## Calculated values for films with (110) faces: surface energy and mean nearest-neighbour distance

Here we turn to 9 films with (110) faces. Their surface energy and mean nearest-neighbour distance, as listed in the table, come from calculations with PET-MAD-S 1.6+D3(BJ) performed in UPET.

| crystal | crystal structure | film | surface energy (J/m²) | mean nearest-neighbour distance (Å) |
|---|---|---|---|---|
| LaVO4(110) | I4_1/amd | 7.9 Å | 0.93 | 1.8277 |
| SrB6(110) | Pm-3m | 14.8 Å | 3.50 | 1.8667 |
| Ba2MgSO6(110) | Fm-3m | 8.2 Å | 1.48 | 1.9311 |
| BeS(110) | zinc blende | 20.7 Å | 0.89 | 2.0766 |
| InN(110) | zinc blende | 7.1 Å | 1.68 | 2.0980 |
| Sc2InN3(110) | I4/mmm | 6.7 Å | 1.50 | 2.2158 |
| ZnTe(110) | zinc blende | 10.9 Å | 0.49 | 2.5979 |
| InSb(110) | zinc blende | 6.9 Å | 0.60 | 2.8110 |
| LiI(110) | rock salt | 6.3 Å | 0.36 | 2.8816 |

Crystals with a larger mean nearest-neighbour distance tend to have a lower surface energy. A comparison of InN(110) with LaVO4(110) runs the other way. With 2.0980 Å against 1.8277 Å, the mean nearest-neighbour distance of InN(110) is larger, while its surface energy, 1.68 J/m² against 0.93 J/m², is higher. At the upper end of the mean nearest-neighbour distance values stands LiI(110) with 2.8816 Å. The lower end is held by LaVO4(110), with 1.8277 Å.